## Maximum atomic spin moment and volume per atom of crystals that contain yttrium

Calculations with PBE in VASP gave the maximum atomic spin moment and volume per atom of 14 crystals that contain yttrium shown in the table. Mean atomic mass is derived from the formula, not from the calculations.

```
crystal     structure  max. spin moment of an atom (μB)  volume per atom (Å³)  mean atomic mass (u)
YFe11Mo          Imm2                               2.5                 12.95                  61.5
YFe4Si2        Pmn2_1                               1.8                 13.54                  52.6
TmYAg2        Heusler                               1.3                 24.25                 118.4
YCrO4          I4_1/a                               0.9                 11.99                  34.1
Y2InCo2        P4/mbm                               0.6                 20.04                  82.1
YVB3C            Pbam                               0.4                  9.64                  30.7
Y6FeNi         Pmc2_1                               0.2                 26.04                  81.0
Y4Ga6CoPt6      Im-3m                               0.0                 17.97                 117.8
LaYNi8B2       P6/mmm                               0.0                 12.71                  59.9
Y3Al7Fe4         Immm                               0.0                 17.08                  48.5
YNiSi3           Cmmm                               0.0                 16.36                  46.4
Y3CoSi3          C2/m                               0.0                 19.66                  58.6
Y2CoP3         P6/mmm                               0.0                 17.70                  54.9
YNi2B          P6_222                               0.0                 13.54                  54.3
```

Among the crystals listed, volume per atom is largest for Y6FeNi and smallest for YVB3C, with 26.04 Å³ and 9.64 Å³ respectively. Crystals with a larger volume per atom tend to have a higher mean atomic mass. The tendency does not hold for Y3Al7Fe4 compared with LaYNi8B2. Although Y3Al7Fe4 has the larger volume per atom (17.08 Å³, against 12.71 Å³ for LaYNi8B2), its mean atomic mass of 48.5 u is lower than the 59.9 u of LaYNi8B2. Volume per atom is almost equal for Y4Ga6CoPt6 (17.97 Å³) and Y2CoP3 (17.70 Å³), whereas mean atomic mass is 117.8 u and 54.9 u respectively. For the 3 entries that contain boron, the mean volume per atom is 11.96 Å³. It is 17.96 Å³ for all other entries.

These calculations do not show whether all of these crystals can be made. Some exist only on paper.